Take 6 crystals of space group P6_3/mmc. Their density of states near the Fermi level, degree of spin polarisation near the Fermi level and maximum atomic spin moment, as listed below, were obtained from MS-PBEl calculations in VASP 6.6.1. The geometries were fixed in advance. They had been relaxed with PBEsol. Keep in mind that the mean atomic mass is not computed. It is fixed by the formula.

<table>
<tr><th>crystal</th><th>DOS within 0.2 eV of the Fermi level (states/eV per atom)</th><th>degree of spin polarisation (%)</th><th>max. spin moment of an atom (μB)</th><th>mean atomic mass (u)</th></tr>
<tr><td>Mn3Ga</td><td>1.01</td><td>3</td><td>1.8</td><td>59</td></tr>
<tr><td>Mn3Al</td><td>0.85</td><td>1</td><td>1.9</td><td>48</td></tr>
<tr><td>Mn3Sn</td><td>0.65</td><td>6</td><td>1.8</td><td>71</td></tr>
<tr><td>Fe3Sn</td><td>0.56</td><td>6</td><td>2.4</td><td>72</td></tr>
<tr><td>GaFe3</td><td>0.54</td><td>45</td><td>2.3</td><td>59</td></tr>
<tr><td>Fe3Ge</td><td>0.49</td><td>17</td><td>2.3</td><td>60</td></tr>
</table>

The density of states near the Fermi level and the degree of spin polarisation near the Fermi level tend to go opposite ways. A higher density of states near the Fermi level usually comes with a lower degree of spin polarisation near the Fermi level. There can be exceptions. Not every pair follows this. For Mn3Ga, the density of states near the Fermi level is 1.01 states/eV per atom, above the 0.85 states/eV per atom of Mn3Al. But the degree of spin polarisation near the Fermi level of Mn3Ga is 3 %, which is higher than the 1 % of Mn3Al. In the table, Mn3Ga has the highest density of states near the Fermi level. That value is 1.01 states/eV per atom. At the other end sits Fe3Ge, with 0.49 states/eV per atom.